The table below lists the ionisation energy and band gap of 6 single layers, all calculated with PBEsol in VASP.

| crystal | ionisation energy (eV) | band gap (eV) |
|---|---|---|
| Zr2HfSnO8 | 8.00 | 2.7 |
| SnPb3I8 | 5.95 | 2.1 |
| SbCl3 | 7.08 | 2.8 |
| GaBi3Te6 | 5.24 | 0.4 |
| In4Se5S | 6.16 | 0.4 |
| Hf2SnSe6 | 5.73 | 0.4 |

On the whole, the ionisation energy follows the band gap: where the band gap is larger, the ionisation energy tends to be higher too. SnPb3I8 and In4Se5S break the pattern: SnPb3I8 has the larger band gap of the two (2.1 eV versus 0.4 eV), and still its ionisation energy (5.95 eV) is lower than that of In4Se5S (6.16 eV).